The volume per atom, Young's modulus, elastic constant C12 and elastic constant C44 of crystals of space group I-42d that contain phosphorus from calculations

This table gives calculated volume per atom, Young's modulus, elastic constant C12 and elastic constant C44 for 9 crystals of space group I-42d that contain phosphorus. All values come from PET-OMat-S calculations that we run in UPET 0.3.1.

| crystal | volume per atom (Å³) | Young's modulus (GPa) | C12 (GPa) | C44 (GPa) |
|---|---|---|---|---|
| AgPN2 | 11.274 | 213 | 96 | 107.1 |
| CuGeP2 | 19.086 | 58 | 82 | 31.3 |
| ZnGeP2 | 20.480 | 123 | 53 | 63.5 |
| MgSiP2 | 21.176 | 86 | 49 | 51.1 |
| MgGeP2 | 22.578 | 85 | 46 | 45.6 |
| CuPbP2 | 22.841 | 48 | 54 | 27.8 |
| CdSnP2 | 26.217 | 75 | 41 | 40.8 |
| CdPbP2 | 27.886 | 55 | 39 | 29.7 |
| In2AsP | 27.991 | 73 | 40 | 38.4 |

The volume per atom and the elastic constant C12 mostly move in opposite directions: a larger volume per atom usually comes with a lower elastic constant C12. CuPbP2 does not follow this trend. Its volume per atom is larger than that of MgSiP2 (22.841 Å³ against 21.176 Å³), but its elastic constant C12 is higher (54 GPa against 49 GPa). The largest volume per atom we find is that of In2AsP, 27.991 Å³, and the smallest volume per atom is that of AgPN2, 11.274 Å³.